## Crystals that contain arsenic, calculated bulk modulus, mean nearest-neighbour distance, transverse speed of sound and estimated Vickers hardness

Set: 18 crystals that contain arsenic. Quantities: bulk modulus, mean nearest-neighbour distance, transverse speed of sound and estimated Vickers hardness. Source: PET-MAD-S 1.6 calculations in UPET 0.3.1.

```
crystal       structure  bulk modulus (GPa)  mean nearest-neighbour distance (Å)  transverse speed of sound (km/s)  estimated Vickers hardness (GPa)
Al2Ga2SbAs3         R3m                  62                                2.478                              2.84                               5.6
In4AsP2N          P-42m                  75                                2.365                              2.33                               4.4
AlGaIn2SbAs3         Pm                  57                                2.539                              2.38                               4.4
Ga2In2SbAs3         R3m                  55                                2.535                              2.30                               4.4
AlIn4As4P           R3m                  60                                2.558                              2.35                               4.2
Al2AsP               C2                  73                                2.401                              3.77                               6.6
In8SbAs6P            Cm                  55                                2.626                              2.08                               3.6
GaBSbAs            Pmm2                  78                                2.282                              3.10                               8.2
In4Sb3As          P-43m                  46                                2.736                              1.91                               3.1
Al3SbAs2          I-4m2                  61                                2.511                              3.00                               5.3
Ga2AsP             P3m1                  71                                2.388                              3.07                               6.8
Al4Ga2AsN5           Cm                 167                                1.952                              4.76                              15.2
Al5InAs6             Pm                  65                                2.466                              3.00                               5.5
AlGaAsN            Pmm2                 107                                2.096                              3.51                               8.9
Al5Ga3Sb4As4         Pm                  58                                2.526                              2.71                               5.0
Ga2In2Sb2AsP         Cm                  52                                2.544                              2.25                               4.1
Al3Ga2As5           R3m                  67                                2.456                              3.04                               6.0
Ga4As3P            Amm2                  66                                2.412                              2.91                               6.4
```

Of all entries, In4Sb3As shows the largest mean nearest-neighbour distance, 2.736 Å. At the other end is Al4Ga2AsN5, with 1.952 Å. A higher bulk modulus usually goes with a smaller mean nearest-neighbour distance in this table. Compare AlIn4As4P and Ga2In2SbAs3. AlIn4As4P has the higher bulk modulus, 60 GPa against 55 GPa. Its mean nearest-neighbour distance, 2.558 Å, is still larger than the 2.535 Å of Ga2In2SbAs3.